Calculated band gaps of crystals that contain gallium

I calculated band gaps for 7 crystals that contain gallium with MVS, using VASP. The results are collected in the table below. For the structures, I used those obtained earlier by relaxation with r2SCAN. The column with the mean atomic mass comes from the formulas, not from the calculations.

| crystal | structure | band gap (eV) | mean atomic mass (u) |
|---|---|---|---|
| Ga5Pd | I4/mcm | 0.0 | 75.84 |
| Ga2Pd | antifluorite | 0.0 | 81.96 |
| Ga3SbP2 | P3m1 | 0.8 | 65.48 |
| Al2GaIn2P5 | R3m | 1.8 | 50.82 |
| Ga5AsP4 | Imm2 | 2.0 | 54.74 |
| GaAs | zinc blende | 2.2 | 72.32 |
| GaAl3N4 | P-43m | 4.1 | 25.84 |

As a rule, the mean atomic mass is lower where the band gap is larger, though not in every case. An exception is GaAs: its band gap (2.2 eV) is larger than that of Al2GaIn2P5 (1.8 eV), yet its mean atomic mass (72.32 u) is higher than that of Al2GaIn2P5 (50.82 u).